For 10 point defects in crystals that contain hafnium we calculated the density of states near the Fermi level, change in volume per atom and distance to the site's neighbours with PBE in VASP, and the results are in the table below.

| crystal | crystal structure | defect | DOS within 0.4 eV of the Fermi level (states/eV per atom) | change in volume (%) | mean distance to neighbours (Å) |
|---|---|---|---|---|---|
| Hf5Sb4 | P6_3/mcm | W-doped, cell of 36 atoms | 0.62 | -0.64 | 3.1923 |
| HfTaSi | Fmmm | 8.33% Nb | 0.54 | 0.07 | 3.0957 |
| HfTiSi2 | P2_1/m | 6.25% Al | 0.38 | 0.77 | 2.6822 |
| Zr4HfN5 | R-3m | 6.67% O | 0.34 | 0.15 | 2.3789 |
| ZrHf2TiN4 | P2/m | Sn-doped, cell of 32 atoms | 0.38 | 3.10 | 2.3546 |
| Hf2CO | R-3m | 25% N | 0.27 | -0.51 | 2.3197 |
| HfNbC2 | Pmmm | Zr-doped, +0.8% biaxial strain in the (100) plane, cell of 32 atoms | 0.29 | 0.13 | 2.3031 |
| HfTiC2 | R-3m | 14.3% Nb | 0.17 | -0.88 | 2.2462 |
| Zr2HfTiN4 | R3m | 25% Ta | 0.37 | -1.58 | 2.2034 |
| ZrHf3Ti2N6 | Pm | C-doped, cell of 24 atoms | 0.35 | 0.58 | 2.1968 |

- On the whole, the density of states near the Fermi level and the distance to the site's neighbours go up together: a higher density of states near the Fermi level tends to come with a larger distance to the site's neighbours.
- Zr2HfTiN4 with 25% Ta and Hf2CO with 25% N go the other way. Although the density of states near the Fermi level of Zr2HfTiN4 with 25% Ta (0.37 states/eV per atom) is higher than that of Hf2CO with 25% N (0.27 states/eV per atom), the distance to the site's neighbours of Zr2HfTiN4 with 25% Ta (2.2034 Å) is smaller than that of Hf2CO with 25% N (2.3197 Å).
- Of all crystals in the table, W-doped Hf5Sb4 has the highest density of states near the Fermi level (0.62 states/eV per atom) and HfTiC2 with 14.3% Nb the lowest density of states near the Fermi level (0.17 states/eV per atom).